Each of the 21 crystals that contain copper in the table has its bulk modulus, shear modulus and elastic constant C11 listed, as calculated with PET-OMAD-S in UPET.

| crystal | bulk modulus (GPa) | shear modulus (GPa) | C11 (GPa) |
|---|---|---|---|
| Ti2CuAu (P4mm) | 141 | 66.7 | 184.9 |
| CdCu2SiSe4 (I-4) | 67 | 24.1 | 87.4 |
| CuGeP2 (I-42d) | 91 | 20.0 | 103.7 |
| CuAgHgSiSe4 (I-4) | 61 | 19.7 | 79.5 |
| NbCu3Te4 (I-42m) | 61 | 10.9 | 71.5 |
| CuAgHgSnS4 (I-4) | 65 | 15.9 | 77.5 |
| HfZnCu2Se4 (I-4) | 68 | 16.0 | 81.3 |
| CuS (wurtzite) | 91 | 18.1 | 109.7 |
| Cu2AgAu (P4/mmm) | 143 | 40.1 | 193.9 |
| LiZnCu2 (Heusler) | 92 | 22.9 | 94.0 |
| AlCuIr2 (P4/mmm) | 232 | 100.1 | 396.2 |
| Cu2HgGeTe4 (I-42m) | 51 | 18.1 | 67.2 |
| CuRu3 (P-6m2) | 257 | 128.1 | 466.1 |
| CuGePS (R3m) | 85 | 36.6 | 133.4 |
| Cu2Ir (P-3m1) | 212 | 88.0 | 385.3 |
| Cu2Au (cubic Laves) | 160 | 42.6 | 199.8 |
| AlCuRu (half-Heusler) | 161 | 18.5 | 179.0 |
| Zr2ZnCuSi4 (P-4m2) | 124 | 87.1 | 229.5 |
| YCuO2 (R-3m) | 124 | 54.2 | 195.4 |
| Cu3Au (Cu3Au type) | 151 | 48.4 | 191.4 |
| Al2CuAg (R3m) | 101 | 20.6 | 141.7 |

The elastic constant C11 and the bulk modulus tend to rise together: a higher elastic constant C11 usually comes with a higher bulk modulus. Compare Zr2ZnCuSi4 with AlCuRu. With 229.5 GPa, Zr2ZnCuSi4 has a higher elastic constant C11 than AlCuRu (179.0 GPa), and still its bulk modulus of 124 GPa is lower than that of AlCuRu, which is 161 GPa. Likewise, CuGePS has a higher elastic constant C11 than LiZnCu2 (133.4 GPa and 94.0 GPa), but the bulk modulus of CuGePS is lower, at 85 GPa for CuGePS against 92 GPa for LiZnCu2. Of the crystals in the table, 3 contain mercury. Their mean bulk modulus is 59 GPa, and that of the others is 131 GPa.